# Density of states near the Fermi level and density across crystals of space group P2/m

These are calculated values, not measured ones: density of states near the Fermi level and density for 18 crystals of space group P2/m, computed with WC using SIESTA 5.4.2. The mean atomic mass follows from the formula alone and was not computed.

```
crystal    DOS within 0.2 eV of the Fermi level (states/eV per atom)  density (g/cm³)  mean atomic mass (u)
CaAl2C2                                                         0.27              2.7                  23.6
BaCaSi4                                                         0.22              3.5                  48.3
CaGa2C2                                                         0.32              4.6                  40.7
BaLaSi4                                                         0.48              4.7                  64.8
Ti4Si3Ge                                                        0.54              4.9                  43.5
CaIn2C2                                                         0.28              5.4                  58.7
TiNb2MoN4                                                       0.28              7.8                  48.2
ZrNb2MoN4                                                       0.29              8.2                  53.6
ZrMo3N4                                                         0.44              8.7                  54.4
FeNi                                                            0.77              8.7                  57.3
NbMo3N4                                                         0.48              9.0                  54.6
NiMo                                                            0.86              9.9                  77.3
HfMo3N4                                                         0.43             10.5                  65.3
CoNiRu2                                                         1.65             10.7                  79.9
NiRu2Mo                                                         1.19             11.0                  89.2
TaNbMo2                                                         0.65             11.7                 116.4
NbWMo2                                                          0.46             12.1                 117.2
WMoN                                                            0.55             13.6                  97.9
```

The density of states near the Fermi level ranges from 0.22 states/eV per atom for BaCaSi4 up to 1.65 states/eV per atom for CoNiRu2. There is a tendency for the density to be higher where the density of states near the Fermi level is higher. FeNi and NbWMo2 go against this: the density of states near the Fermi level of FeNi is higher (0.77 states/eV per atom against 0.46 states/eV per atom), yet its density is lower (8.7 g/cm³ against 12.1 g/cm³). The same happens with Ti4Si3Ge and HfMo3N4. Although Ti4Si3Ge has the higher density of states near the Fermi level, 0.54 states/eV per atom against 0.43 states/eV per atom, its density of 4.9 g/cm³ is lower than that of HfMo3N4, which is 10.5 g/cm³. The density of states near the Fermi level has no monotonic trend down the group in CaAl2C2 0.27 states/eV per atom, CaGa2C2 0.32 states/eV per atom, CaIn2C2 0.28 states/eV per atom. Split the table into the 4 crystals that contain nickel and the others: the mean density of states near the Fermi level is 1.12 states/eV per atom for the first group and 0.41 states/eV per atom for the second. Compare Ti4Si3Ge and WMoN: almost equal in density of states near the Fermi level (0.54 states/eV per atom vs. 0.55 states/eV per atom), yet the density differs clearly (4.9 g/cm³ vs. 13.6 g/cm³).